Crystals of space group Imm2 that contain arsenic: calculated minimum optical phonon frequency, mean nearest-neighbour distance and density

The table lists the minimum optical phonon frequency, mean nearest-neighbour distance and density of 14 crystals of space group Imm2 that contain arsenic, calculated with MACE-MPA-0 in MACE 0.3.16. The column of mean atomic mass is determined by the formula, not by the calculations.

| crystal | min. optical phonon at Γ (cm⁻¹) | mean atomic mass (u) | mean nearest-neighbour distance (Å) | density (g/cm³) |
|---|---|---|---|---|
| Al3Ga2AsN4 | 87 | 35.1 | 1.99 | 4.456 |
| In2BAsP2 | 69 | 62.9 | 2.22 | 4.744 |
| Ga2BAs3 | 81 | 62.5 | 2.26 | 5.125 |
| Al3Ga2AsP4 | 80 | 41.9 | 2.39 | 3.273 |
| Al4InAs2P3 | 64 | 46.6 | 2.42 | 3.400 |
| AlGa4As4P | 61 | 63.7 | 2.44 | 4.597 |
| Al3BiAsP | 67 | 66.0 | 2.48 | 4.385 |
| Ga3BiAsP | 50 | 87.3 | 2.50 | 5.704 |
| AlGa2SbAs2 | 67 | 73.0 | 2.51 | 4.746 |
| Al3Sb2As4P | −47 | 65.5 | 2.52 | 4.152 |
| Ga2InAs3 | 60 | 79.8 | 2.52 | 5.164 |
| In3BiAsP | 39 | 109.9 | 2.70 | 5.760 |
| La2Al2GaAs | 55 | 79.4 | 2.74 | 5.608 |
| BaSrAs | 28 | 100.0 | 3.29 | 4.579 |

The highest density in the set belongs to In3BiAsP, at 5.760 g/cm³, while Al3Ga2AsP4 has the lowest density, at 3.273 g/cm³. Where the density is higher, the mean atomic mass is usually higher too. Compared with Al3BiAsP, Ga2BAs3 has a higher density (5.125 g/cm³ against 4.385 g/cm³) but a lower mean atomic mass (62.5 u against 66.0 u), contrary to the trend. Al3BiAsP is less dense than Ga2BAs3 although its atoms are heavier, because they take up more room (25.0 Å³ per atom against 20.3 Å³). A further exception involves AlGa2SbAs2 and BaSrAs: AlGa2SbAs2 has the higher density (4.746 g/cm³ against 4.579 g/cm³ for BaSrAs), while its mean atomic mass (73.0 u) is lower than that of BaSrAs (100.0 u). The volume per atom of BaSrAs, 36.2 Å³, exceeds that of AlGa2SbAs2, 25.5 Å³. This accounts for the lower density of BaSrAs, even though its atoms are heavier. Along the series Al3BiAsP 4.385 g/cm³, Ga3BiAsP 5.704 g/cm³, In3BiAsP 5.760 g/cm³, each step down the group raises the density.

In the table, imaginary phonon frequencies are listed as negative values. Their presence shows that the structure is unstable in the given form.